# Surface energy and mean nearest-neighbour distance of films with (010) faces

The table below lists the surface energy and mean nearest-neighbour distance of 12 films with (010) faces, all calculated with SevenNet-l3i5 in SevenNet 0.13.0.

| crystal | crystal structure | film | surface energy (J/m²) | mean nearest-neighbour distance (Å) |
|---|---|---|---|---|
| Ni3Te2(010) | P2_1/m | 5.6 Å | 0.519 | 2.44 |
| SiGeO4(010) | Pc | 5.1 Å | 0.614 | 1.66 |
| CoGe(010) | C2/m | 9.3 Å | 1.376 | 2.39 |
| WMoSi4(010) | P2_1/m | 6.8 Å | 1.638 | 2.54 |
| NiPtGe2(010) | P2_1/m | 7.3 Å | 0.975 | 2.39 |
| Al3Ir(010) | C2/m | 8.7 Å | 1.398 | 2.56 |
| Al2Ga3As5(010) | Cm | 6.0 Å | 0.627 | 2.46 |
| WP2(010) | Cmc2_1 | 11.2 Å | 0.782 | 2.28 |
| TaNbAsP(010) | Imm2 | 10.3 Å | 2.176 | 2.53 |
| HfPdSi(010) | Pnma | 7.7 Å | 1.897 | 2.52 |
| TiMo(010) | Cmmm | 9.2 Å | 1.874 | 2.70 |
| HfTiO4(010) | P2_1/m | 5.5 Å | 0.895 | 1.87 |

Now compare surface energy with mean nearest-neighbour distance. On the whole, the crystals with a higher surface energy are also the ones whose mean nearest-neighbour distance is larger. A departure from this is found for HfTiO4(010) and Ni3Te2(010). Although the surface energy of HfTiO4(010) is higher (0.895 J/m² versus 0.519 J/m²), its mean nearest-neighbour distance is smaller (1.87 Å versus 2.44 Å).